Crystals of three elements: calculated minimum direct gaps

We calculate the minimum direct gaps of 15 crystals of three elements with PBEsol+D3(BJ) in GPAW, and the table below gives the results. Before these calculations, r2SCAN+D3(BJ) relaxes all crystal structures. We take the mean atomic mass from the formula, not from the calculations.

| crystal | structure | minimum direct gap (eV) | mean atomic mass (u) |
|---|---|---|---|
| GaIn3Se4 | P3m1 | 0.3 | 91.3 |
| BiSbS3 | Cm | 0.5 | 85.4 |
| BiSbTe3 | Cm | 0.3 | 142.7 |
| SiPCl | Cc | 0.8 | 31.5 |
| GaCuBr4 | P2/m | 0.3 | 75.5 |
| Al2SeS | P3m1 | 2.2 | 41.2 |
| SrPbH4 | P4/nmm | 0.6 | 49.8 |
| Ga2TeSe | P-6m2 | 0.2 | 86.5 |
| SbI3Cl8 | P-1 | 1.1 | 65.5 |
| TeH2O3 | P1 | 3.7 | 29.6 |
| H3SeC4 | P2_1/c | 2.5 | 16.3 |
| BiSbSe3 | Cm | 0.1 | 113.5 |
| SnSeS | Cm | 0.7 | 76.6 |
| Sn3Se4S2 | P3m1 | 1.0 | 81.8 |
| ZnGeCl6 | C2 | 2.5 | 43.8 |

TeH2O3 has the largest minimum direct gap in the table, 3.7 eV, and BiSbSe3 has the smallest minimum direct gap, 0.1 eV. Crystals with a larger minimum direct gap mostly have a lower mean atomic mass. Sn3Se4S2 and SrPbH4 go against this tendency. The minimum direct gap of Sn3Se4S2 is larger (1.0 eV against 0.6 eV), yet its mean atomic mass is higher (81.8 u against 49.8 u). The tendency fails for BiSbS3 and GaCuBr4 too. Here BiSbS3 reaches the larger minimum direct gap (0.5 eV against 0.3 eV), and yet the mean atomic mass of BiSbS3 is higher than that of GaCuBr4, at 85.4 u compared with 75.5 u.